For 9 films that contain indium, the table reports the ionisation energy, mean nearest-neighbour distance, surface energy and electron affinity as calculated with PBEsol in the unnamed code.

```
crystal           crystal structure    film  ionisation energy (eV)  mean nearest-neighbour distance (Å)  surface energy (J/m²)  electron affinity (eV)
ScInS2(11-20)              P6_3/mmc   7.3 Å                   4.526                                 2.57                  0.642                    3.25
GaInAs2(11-20)                 P3m1   4.1 Å                   5.443                                 2.47                  0.440                    3.70
In2SbAs(110)                  I-42d   8.9 Å                   4.749                                 2.67                  0.480                    3.96
Hf2InPt2Sb(110)               I-42d   4.5 Å                   4.166                                 2.62                  1.731                    4.14
GaIn2AsP2(010)                   Cc  18.5 Å                   5.111                                 2.43                  0.676                    4.18
InP(110)                zinc blende  10.4 Å                   5.189                                 2.53                  0.697                    4.19
GaIn4Sb5(11-20)                 R3m   6.8 Å                   4.614                                 2.77                  0.465                    4.51
Ga3InSb2AsP(010)                 Cm   6.3 Å                   4.873                                 2.47                  0.589                    4.74
InAgS2(110)                  Pna2_1  10.6 Å                   5.867                                 2.41                  0.511                    5.04
```

Of all entries, GaIn4Sb5(11-20) has the largest mean nearest-neighbour distance (2.77 Å) and InAgS2(110) the smallest mean nearest-neighbour distance (2.41 Å). As a rule, the mean nearest-neighbour distance is smaller where the ionisation energy is higher, with some exceptions. Compared with ScInS2(11-20), In2SbAs(110) has a higher ionisation energy (4.749 eV against 4.526 eV) and still a mean nearest-neighbour distance that is larger (2.67 Å against 2.57 Å).